Band gaps for a set of crystals that contain zinc

Calculated band gaps are tabulated for 9 crystals that contain zinc. Calculations were done with PBEsol+U in Quantum ESPRESSO. The geometries used here come from an earlier relaxation with PBEsol. Mean atomic masses are taken from the formulas, not from the calculations.

```
crystal       structure  band gap (eV)  mean atomic mass (u)
ZnCdTe2            P3m1          0.785                108.25
ZnTe        zinc blende          1.361                 96.49
ZnRh2O4          spinel          0.862                 47.89
ZnO            wurtzite          1.222                 40.69
Zn2In2CdO6          R3m          0.669                 51.71
MgZn2CdO4          P3m1          0.517                 41.43
ScZnInO4            R3m          2.007                 41.31
V2ZnCdO7             C2          2.486                 35.61
ZnAlInO4            R3m          2.079                 38.74
```

A tendency is seen: as the band gap rises, the mean atomic mass mostly falls. Against this trend, the mean atomic mass of ZnTe (96.49 u) is higher than that of MgZn2CdO4 (41.43 u), even though the band gap of ZnTe (1.361 eV) is larger than that of MgZn2CdO4 (0.517 eV).